For 9 crystals of space group P3m1 I calculated the maximum atomic spin moment and degree of spin polarisation near the Fermi level with PBEsol in GPAW. The results are in the table that follows.

```
crystal,max. spin moment of an atom (μB),degree of spin polarisation (%)
MgCu3O4,0.07,4
Ni2AgIr3,0.74,15
CoIrMo2,0.74,19
CoNiSn,0.63,23
Al4CoCu3,0.98,24
GaCo3Cu4,1.65,45
MnNiAsBr,3.26,52
MnCrTeS,3.38,59
ZrHfVO6,1.04,100
```

- Of all entries, ZrHfVO6 shows the highest degree of spin polarisation near the Fermi level (100 %), while MgCu3O4 shows the lowest degree of spin polarisation near the Fermi level (4 %).
- Sorting the table by maximum atomic spin moment puts most crystals in a similar order by degree of spin polarisation near the Fermi level, so a larger maximum atomic spin moment usually means a higher degree of spin polarisation near the Fermi level.
- Not every crystal fits. Compared with ZrHfVO6, MnNiAsBr has a larger maximum atomic spin moment (3.26 μB versus 1.04 μB) but a lower degree of spin polarisation near the Fermi level (52 % versus 100 %).